Crystals of space group P-6m2 that contain iron compared by elastic constant C33, elastic constant C12 and density

Here we collect calculated values of the elastic constant C33, elastic constant C12 and density for 16 crystals of space group P-6m2 that contain iron. Every value comes from MACE-MPA-0 calculations run in MACE 0.3.16.

| crystal | C33 (GPa) | C12 (GPa) | density (g/cm³) |
|---|---|---|---|
| ScAlFe4N2 | 278.99 | 243.5 | 6.1 |
| MnFe7 | 407.67 | 187.6 | 9.1 |
| NdFeAuSi3 | 221.49 | 145.5 | 8.1 |
| Al2Ga2Fe7 | 253.64 | 140.7 | 6.8 |
| MnFe2Co | 313.19 | 138.3 | 8.5 |
| Cr3Fe3Ge2 | 240.87 | 134.6 | 8.3 |
| La2FeBiO6 | 158.65 | 114.8 | 6.5 |
| V3Fe3Sn2 | 169.23 | 113.1 | 7.8 |
| Cr3Fe3Sn2 | 191.39 | 100.5 | 8.3 |
| YFeNi3Cu | 272.25 | 100.2 | 7.5 |
| Fe3Mo3Sn2 | 213.28 | 99.3 | 9.2 |
| Mn3Fe3GeSn | 168.87 | 79.5 | 8.4 |
| TiMnFe4 | 238.40 | 73.2 | 7.4 |
| Ti3Fe3Sn2 | 154.16 | 64.5 | 7.0 |
| La2FeP2Se | 101.99 | 30.5 | 4.2 |
| Cr3Fe3Bi2 | 127.40 | 26.4 | 9.4 |

For the elastic constant C12, the extremes are ScAlFe4N2 (243.5 GPa) and Cr3Fe3Bi2 (26.4 GPa), the former being the highest and the latter the lowest. As a general trend, a crystal with a higher elastic constant C33 tends to have a higher elastic constant C12 too. Compare TiMnFe4 with La2FeBiO6. The elastic constant C33 is 238.40 GPa for TiMnFe4 and 158.65 GPa for La2FeBiO6, so TiMnFe4 has the higher elastic constant C33, but its elastic constant C12 is lower: 73.2 GPa against 114.8 GPa.

Whether all of these crystals can be made is not something these calculations reveal, and some exist only on paper.